## Density and volume per atom of crystals of space group P6/mmm

For 10 crystals of space group P6/mmm we compute the density and volume per atom with SCAN, using GPAW, and collect the results in the table below.

| crystal | density (g/cm³) | volume per atom (Å³) |
|---|---|---|
| SrSn2 | 5.5 | 32.5 |
| SrIn2 | 5.7 | 30.6 |
| SrHg2 | 9.6 | 28.1 |
| SrGa2 | 4.9 | 25.6 |
| RbAu5 | 13.6 | 21.8 |
| SrAu5 | 14.1 | 21.1 |
| NaAu5 | 13.7 | 20.3 |
| Ti | 4.7 | 16.9 |
| HfB2 | 11.3 | 9.8 |
| VB2 | 5.2 | 7.8 |

SrSn2 shows the largest volume per atom in the table (32.5 Å³), while VB2 shows the smallest (7.8 Å³). Knowing the volume per atom of a crystal in this table tells little about its density.

Density follows directly from two quantities: the mean atomic mass and the volume per atom. Dividing the first, in u, by the second, in Å³, and multiplying by 1.6605 yields g/cm³. The mean volume per atom is 27.6 Å³ among the 5 crystals that contain strontium and 15.3 Å³ among the others.